# The density of states near the Fermi level and Fermi velocity of crystals that contain aluminium

The table lists the density of states near the Fermi level and Fermi velocity of 8 crystals that contain aluminium, calculated with revPBE in Elk 10.4.9. The geometries used here come from an earlier relaxation with PBE. Mean atomic masses in the table follow from the formulas and are not outputs of the calculations.

| crystal | structure | DOS within 0.2 eV of the Fermi level (states/eV per atom) | mean atomic mass (u) | mean Fermi velocity (×10⁵ m/s) |
|---|---|---|---|---|
| LiAl2Rh | Heusler | 0.37 | 40.95 | 8.085 |
| AlRu | CsCl type | 0.82 | 64.03 | 5.393 |
| AlNi2W | Heusler | 0.67 | 82.05 | 3.826 |
| TiAlNi2 | Heusler | 0.88 | 48.06 | 3.033 |
| ScAl3 | Cu3Au type | 0.33 | 31.48 | 7.240 |
| AlNi2Mo | Heusler | 0.87 | 60.08 | 3.076 |
| AlGaNi2 | Heusler | 0.44 | 53.52 | 6.974 |
| TiAl2Ag | P4/mmm | 0.50 | 52.43 | 4.490 |

Among the crystals listed, LiAl2Rh has the highest Fermi velocity, at 8.085 ×10⁵ m/s, and TiAlNi2 the lowest Fermi velocity, at 3.033 ×10⁵ m/s. On the whole, the density of states near the Fermi level falls as the Fermi velocity rises, though the trend admits exceptions. Take LiAl2Rh and ScAl3. The Fermi velocity of LiAl2Rh is higher, 8.085 ×10⁵ m/s against 7.240 ×10⁵ m/s, but its density of states near the Fermi level, 0.37 states/eV per atom, is higher than that of ScAl3, 0.33 states/eV per atom. A mean Fermi velocity of 4.227 ×10⁵ m/s applies to the 4 crystals that contain nickel, while the rest average 6.302 ×10⁵ m/s.